We now look at 11 crystals of three elements. Their Young's modulus and Debye temperature, as given below, come from MACE-MPA-0 calculations carried out in MACE.

| crystal | structure | Young's modulus (GPa) | elastic Debye temperature (K) |
|---|---|---|---|
| TaNbC2 | C2/m | 505 | 630.15 |
| WMo4C5 | Amm2 | 440 | 622.92 |
| NiPtRu2 | Pmmm | 320 | 414.23 |
| Co3Ni3Pt2 | C2/m | 281 | 425.19 |
| Ir8Si7Ge | Cm | 233 | 359.94 |
| Ta3Ru2W | P4/mmm | 220 | 300.03 |
| Y2Si2O7 | C2/m | 151 | 539.40 |
| ZrPtSi2 | Pmn2_1 | 121 | 296.95 |
| In2Ni3Au | P6/mmm | 105 | 261.15 |
| Li6NiCl8 | Fm-3m | 45 | 348.19 |
| CsGeBr3 | cubic perovskite | 34 | 181.70 |

The Young's modulus ranges from 34 GPa for CsGeBr3 up to 505 GPa for TaNbC2. Crystals with a higher Young's modulus mostly have a higher Debye temperature as well, although this is a tendency rather than a strict rule. Not every pair follows this. Although NiPtRu2 has a higher Young's modulus than Y2Si2O7 (320 GPa against 151 GPa), its Debye temperature is lower (414.23 K against 539.40 K). We see the same kind of departure when comparing ZrPtSi2 with Li6NiCl8. Here ZrPtSi2 has the higher Young's modulus, 121 GPa as opposed to 45 GPa, and yet its Debye temperature (296.95 K) is lower than that of Li6NiCl8 (348.19 K).